## Results for point defects in crystals that contain zinc: maximum shift of a host atom, outward shift of the neighbours and density of states near the Fermi level

The following table lists 6 point defects in crystals that contain zinc together with their maximum shift of a host atom, outward shift of the neighbours and density of states near the Fermi level, values that were obtained from PBEsol calculations carried out in VASP 6.6.1.

| crystal | crystal structure | defect | max. shift of a host atom (Å) | mean outward shift of neighbours (Å) | DOS within 0.4 eV of the Fermi level (states/eV per atom) |
|---|---|---|---|---|---|
| ZnSnAs2 | R3m | Zn vacancy, cell of 27 atoms | 0.264 | -0.257 | 0.22 |
| Zn4HgAs3 | P4/mmm | As-on-Hg antisite, cell of 32 atoms | 0.612 | -0.346 | 0.24 |
| BaZn2As2 | I4/mmm | Zn-on-As antisite, cell of 25 atoms | 0.324 | -0.196 | 0.24 |
| VZn3 | Cu3Au type | Zn vacancy, cell of 31 atoms | 0.055 | -0.028 | 0.58 |
| ZnPt3 | Cu3Au type | Pt-on-Zn antisite, cell of 32 atoms | 0.011 | 0.011 | 0.82 |
| ZrZnNi4 | F-43m | Ni-on-Zr antisite, cell of 24 atoms | 0.225 | -0.065 | 0.88 |

Within this set, the As-on-Hg antisite in Zn4HgAs3 has the largest maximum shift of a host atom, at 0.612 Å, whereas the Pt-on-Zn antisite in ZnPt3 has the smallest maximum shift of a host atom, at 0.011 Å. In most cases, a crystal whose outward shift of the neighbours is larger than that of another has the smaller maximum shift of a host atom of the two, though some pairs depart from this pattern. The Zn-on-As antisite in BaZn2As2 runs against this tendency: its outward shift of the neighbours of -0.196 Å is larger than that of the Zn vacancy in ZnSnAs2 (-0.257 Å), yet its maximum shift of a host atom, 0.324 Å, is larger than the 0.264 Å found for the Zn vacancy in ZnSnAs2. The mean maximum shift of a host atom is 0.400 Å among the 3 crystals that contain arsenic and 0.097 Å among those that do not.